## Crystals of space group P-62m that contain nitrogen: lattice parameters c

For 6 crystals of space group P-62m that contain nitrogen, lattice parameters c as calculated with rev-vdW-DF2 using Quantum ESPRESSO. Mean atomic mass comes from the formula alone.

| crystal | c (Å) | mean atomic mass (u) |
|---|---|---|
| ScB5N6 | 6.095 | 15 |
| AlB5N6 | 6.449 | 14 |
| GaB5N6 | 6.440 | 17 |
| ScBN2 | 5.381 | 21 |
| InB5N6 | 6.419 | 21 |
| B6PN5 | 6.660 | 14 |

Lattice parameter c is largest for B6PN5 (6.660 Å) and smallest for ScBN2 (5.381 Å). Where lattice parameter c is larger, mean atomic mass is mostly lower. An exception is GaB5N6: its lattice parameter c is larger than that of ScB5N6 (6.440 Å against 6.095 Å), yet its mean atomic mass is higher (17 u against 15 u).